The following table gives calculated density of states near the Fermi level and maximum atomic spin moment for 6 films with (11-20) faces. The calculations used AM05 and were carried out in SIESTA 5.4.2. Structural relaxation was done separately, with PBEsol, ahead of the calculations reported here.

```
crystal,crystal structure,film,DOS within 0.2 eV of the Fermi level (states/eV per atom),max. spin moment of an atom (μB)
CrAgTe2(11-20),P-3m1,6.3 Å,0.29,3.290
MnNiTe2(11-20),R-3m,5.7 Å,0.54,4.170
FeNiAs2(11-20),–,"7 Å, Fe at the surface",0.77,1.544
Al2Co(11-20),P-3m1,6.9 Å,0.86,1.077
CoCu(11-20),R-3m,4.9 Å,1.03,1.836
NiPt(11-20),WC type,8.0 Å,1.66,0.861
```

In most rows, a higher density of states near the Fermi level is paired with a smaller maximum atomic spin moment. Treat this as a tendency, not a rule. MnNiTe2(11-20) and CrAgTe2(11-20) go against this tendency. The density of states near the Fermi level of MnNiTe2(11-20) (0.54 states/eV per atom) is higher than that of CrAgTe2(11-20) (0.29 states/eV per atom), yet its maximum atomic spin moment (4.170 μB) is larger than the maximum atomic spin moment of CrAgTe2(11-20) (3.290 μB). The density of states near the Fermi level spans a range from 0.29 states/eV per atom for CrAgTe2(11-20) up to 1.66 states/eV per atom for NiPt(11-20).